## Density of states near the Fermi level and substitution energy of platinum-doped crystals

What follows are the calculated density of states near the Fermi level and substitution energy of 9 platinum-doped crystals. The method was PBE, and the program was SIESTA.

| crystal | crystal structure | defect | DOS within 0.4 eV of the Fermi level (states/eV per atom) | substitution energy (eV) |
|---|---|---|---|---|
| CoNiSi4 | R-3m | Pt-doped, cell of 24 atoms | 0.21 | 0.543 |
| FeNiB | Amm2 | Pt-doped, cell of 24 atoms | 0.77 | 0.527 |
| Ru | hcp | Pt-doped, cell of 36 atoms | 0.83 | −0.032 |
| PdSbTe | P2_13 | Pt-doped, cell of 24 atoms | 0.44 | −0.045 |
| CoNiSi3Ge | R3m | Pt-doped, cell of 24 atoms | 0.24 | −0.090 |
| Li3Au | Fm-3m | Pt-doped, cell of 32 atoms | 0.31 | −0.161 |
| MnCuAs | Pnma | Pt-doped, cell of 24 atoms | 0.58 | −0.592 |
| Cu | fcc | Pt-doped, cell of 27 atoms | 0.27 | −0.625 |
| LaCu2Si2 | I4/mmm | Pt-doped, cell of 25 atoms | 0.30 | −1.240 |

Knowing the substitution energy of a crystal here says little about its density of states near the Fermi level. Crystals that contain silicon number 3 here. They have a mean density of states near the Fermi level of 0.25 states/eV per atom, while the others have one of 0.53 states/eV per atom. Each defect is neutral. Its energy counts atoms as exchanged with the pure elements.